# Change in volume per atom and distance to the site's neighbours of point defects in crystals that contain nitrogen

UPET was used with PET-OMAD-S for all entries. The table holds change in volume per atom and distance to the site's neighbours. It covers 10 point defects in crystals that contain nitrogen.

```
crystal    crystal structure                                              defect  change in volume (%)  mean distance to neighbours (Å)
ZrHf5N6                 C2/m                                            16.7% Se                11.279                             2.58
Ti2NbCN2                Imm2                                               25% P                 9.728                             2.39
AlGa4P2N3                R3m                                            11.1% Si                 5.141                             2.31
Sc3AlInN5               I4mm                                               20% C                 2.773                             2.31
Ti3NbN4                 Cmmm                                               25% C                 1.667                             2.11
GaN                   Cmc2_1  12.5% C, +1.2% biaxial strain in the (11-20) plane                 0.643                             1.96
CrMo3N4                P-6m2                           O-doped, cell of 32 atoms                 0.360                             2.21
Si2GeN4                  R3m                          Al-doped, cell of 28 atoms                 0.244                             1.86
Sc3InN                P4/mmm      25% O, −0.5% biaxial strain in the (001) plane                −0.226                             2.23
Hf2Ti2CN                  Pm                                             12.5% V                −2.354                             2.10
```

The distance to the site's neighbours tends to follow the change in volume per atom. Crystals whose change in volume per atom is larger mostly have a distance to the site's neighbours that is larger. An exception is GaN with 12.5% C compared with Sc3InN with 25% O. Its change in volume per atom is larger: 0.643 % versus −0.226 %. Its distance to the site's neighbours is smaller: 1.96 Å versus 2.23 Å. Al-doped Si2GeN4 and Hf2Ti2CN with 12.5% V break the tendency too. Al-doped Si2GeN4 has the larger change in volume per atom, with 0.244 % against −2.354 %. Yet its distance to the site's neighbours is smaller. It is 1.86 Å, against 2.10 Å for Hf2Ti2CN with 12.5% V. Among these crystals, ZrHf5N6 with 16.7% Se has the largest change in volume per atom. Hf2Ti2CN with 12.5% V has the smallest one.